The following table contains the mean nearest-neighbour distance, shear modulus, minimum optical phonon frequency and density of 16 crystals that contain niobium. These values were obtained by calculation with PET-MAD-S 1.6+D3(BJ), run in UPET 0.3.1.

| crystal | mean nearest-neighbour distance (Å) | shear modulus (GPa) | min. optical phonon at Γ (cm⁻¹) | density (g/cm³) |
|---|---|---|---|---|
| ScNbF8 (Amm2) | 1.9488 | 34.46 | 79.30 | 4.093 |
| Nb2Sn3S10 (C2/m) | 2.4859 | 24.22 | 37.20 | 4.316 |
| Rb2TaNbS6 (Fm-3m) | 2.6238 | 47.91 | −88.13 | 4.622 |
| NbInF8 (Amm2) | 1.9726 | 31.59 | 50.78 | 4.850 |
| Cs2TaNbS6 (Fm-3m) | 2.6421 | 52.80 | −95.46 | 5.194 |
| NbReMo2S8 (Imm2) | 2.4036 | 40.55 | 33.22 | 5.571 |
| NbReMo2S8 (Pm) | 2.4009 | 36.46 | 85.94 | 5.590 |
| NbReMoS6 (Cm) | 2.4024 | 33.43 | 108.99 | 5.785 |
| NbIr2BiS8 (Pmn2_1) | 2.4082 | 20.60 | 20.45 | 6.366 |
| Sr2NbInN4 (C2/m) | 2.2761 | 92.92 | −220.56 | 6.533 |
| Ta2Nb4AsP5 (Imm2) | 2.5258 | 101.10 | 55.43 | 8.394 |
| TaNbP2 (Imm2) | 2.5183 | 101.20 | 151.75 | 8.953 |
| NbIrS (Pmn2_1) | 2.4302 | 63.59 | 103.84 | 9.818 |
| TaNbSb2 (Imm2) | 2.7814 | 55.83 | 104.25 | 10.238 |
| TaNbN2 (Imm2) | 2.2107 | 231.02 | 189.84 | 11.685 |
| TaNbBi2 (Imm2) | 2.8496 | 67.99 | 92.92 | 12.761 |

The table showed a tendency for the shear modulus to be higher in crystals where the density was higher. One exception was NbIr2BiS8, whose density of 6.366 g/cm³ was higher than the 4.622 g/cm³ of Rb2TaNbS6, while its shear modulus, 20.60 GPa, was lower than that of Rb2TaNbS6, 47.91 GPa. For the 7 crystals in the table that contain tantalum, the shear modulus averaged 93.98 GPa. The remaining crystals averaged 41.98 GPa. The phonon frequencies were listed in the table with imaginary modes given as negative numbers. Any such mode showed that the structure was not stable in this form.